Calculated with r2SCAN in VASP 6.6.1, the distance to the site's neighbours and change in volume per atom of 13 point defects in crystals that contain gallium are summarized in the following table.

```
crystal,crystal structure,defect,mean distance to neighbours (Å),change in volume (%)
AlGa2SbAs2,P3m1,25% Zn,2.579,-1.0
Al5GaSbAs3P2,Cm,6.67% Zn,2.495,-0.5
Ga2AsP,Cm,25% Si,2.385,-0.5
AlGa2In3Sb6,P3m1,"Pb-doped, cell of 36 atoms",2.923,1.2
GaAs,Pa-3,6.25% Ge,2.547,0.5
Ga6AsP5,P3m1,20% Ge,2.482,2.0
Ga3In2Sb5,R3m,"Mg-doped, cell of 30 atoms",2.748,-0.9
GaInTe2,I4/mcm,"Cd-doped, cell of 32 atoms",2.844,-1.6
GaN,zinc blende,"Se-doped, cell of 32 atoms",2.369,5.6
GaAlAs2,P3m1,16.7% Ge,2.468,0.9
AlGa2In3P6,P3m1,16.7% Ge,2.645,1.6
GaInSe2,P4/mmm,"Sb-doped, cell of 32 atoms",2.885,0.8
GaIn3Br3,Pm-3m,"Sn-doped, cell of 28 atoms",3.066,0.8
```

- Comparing the distance to the site's neighbours with the change in volume per atom across the table reveals no clear trend.
- The distance to the site's neighbours hardly distinguishes Ga2AsP with 25% Si (2.385 Å) from Se-doped GaN (2.369 Å), but the change in volume per atom does, at -0.5 % and 5.6 %.
- Se-doped GaN shows the largest change in volume per atom in the set, 5.6 %, and Cd-doped GaInTe2 the smallest, -1.6 %.